The table holds calculated lattice parameter a, band gap and density for 9 crystals of space group P2_1 that contain selenium. The method was r2SCAN, and the program was VASP 6.6.1.

| crystal | a (Å) | band gap (eV) | density (g/cm³) |
|---|---|---|---|
| AlInAg2Se4 | 8.371 | 0.00 | 5.3 |
| Pd2Sb2TeSe | 6.503 | 0.00 | 8.0 |
| Pd2Bi2TeSe | 6.617 | 0.00 | 9.6 |
| HfTiSe4 | 6.299 | 0.32 | 6.8 |
| RhIrSb2Se2 | 6.227 | 0.96 | 9.6 |
| ZnCd3Se4 | 7.377 | 1.21 | 5.5 |
| VPb2Se2ClO8 | 8.389 | 1.54 | 5.9 |
| MgCd2Se2S | 7.318 | 1.99 | 4.5 |
| Rb2B2SeS5 | 5.836 | 2.44 | 2.9 |

Compare the density with the lattice parameter a. No clear pattern appears. The lattice parameter a ranges from 5.836 Å for Rb2B2SeS5 to 8.389 Å for VPb2Se2ClO8.